# Volume per atom and formation energy of crystals that contain dysprosium

The volume per atom and formation energy of 8 crystals that contain dysprosium follow. They were calculated with VASP, using PBE. The mass column needs no calculation. The formula fixes it.

<table>
<tr><th>crystal</th><th>structure</th><th>mean atomic mass (u)</th><th>volume per atom (Å³)</th><th>formation energy (eV/atom)</th></tr>
<tr><td>DyCr2Fe10</td><td>Immm</td><td>63.46</td><td>12.6</td><td>-0.001</td></tr>
<tr><td>Sm2Dy2Mn13C4</td><td>Cmmm</td><td>66.09</td><td>14.4</td><td>0.066</td></tr>
<tr><td>DyFe4Ni5Au2</td><td>P4/mbm</td><td>89.44</td><td>13.7</td><td>-0.130</td></tr>
<tr><td>Dy5In4Ni2</td><td>Pbam</td><td>126.29</td><td>23.4</td><td>-0.535</td></tr>
<tr><td>DyFeGe</td><td>Pnma</td><td>96.99</td><td>18.1</td><td>-0.508</td></tr>
<tr><td>DyMn3Rh3As4</td><td>Amm2</td><td>85.07</td><td>15.6</td><td>-0.474</td></tr>
<tr><td>Dy3CoHg2</td><td>Fd-3m</td><td>157.94</td><td>23.5</td><td>-0.157</td></tr>
<tr><td>DyTiFe11C</td><td>Imm2</td><td>59.76</td><td>12.4</td><td>-0.097</td></tr>
</table>

There is a positive tendency. Where the mean atomic mass is higher, the volume per atom is mostly larger too. Not every pair fits. For DyFe4Ni5Au2 the mean atomic mass is 89.44 u and the volume per atom is 13.7 Å³. For Sm2Dy2Mn13C4 they are 66.09 u and 14.4 Å³. The volume per atom of DyFe4Ni5Au2 is smaller, although its mean atomic mass is higher. The largest volume per atom belongs to Dy3CoHg2, at 23.5 Å³. The smallest volume per atom belongs to DyTiFe11C, at 12.4 Å³.